### Calculated band gaps for crystals that contain antimony

The table below lists the band gaps of 7 crystals that contain antimony, which I calculated with revTPSS in VASP. Structural relaxation was done separately, with PBE, before the calculations reported here. The column with the mean atomic mass comes from the formula alone. Some of these crystals exist only on paper, and calculations like these do not show which of them can be made.

```
crystal             band gap (eV)  mean atomic mass (u)
Na2NbSbO6 (R3)               2.79                    36
NaLiNbSbO6 (R3)              2.78                    34
Cs4Sb3As3 (Cm)               0.51                   112
AlGa2Sb2As (Imm2)            0.18                    81
B3Sb2N (P3m1)                0.00                    48
AuSbSe2 (P3m1)               0.00                   119
InSb (zinc blende)           0.00                   118
```

Band gap and mean atomic mass broadly move in opposite directions. Most crystals with a larger band gap have a lower mean atomic mass. One exception is Cs4Sb3As3: its band gap is larger than that of B3Sb2N (0.51 eV against 0.00 eV), yet its mean atomic mass is higher (112 u against 48 u).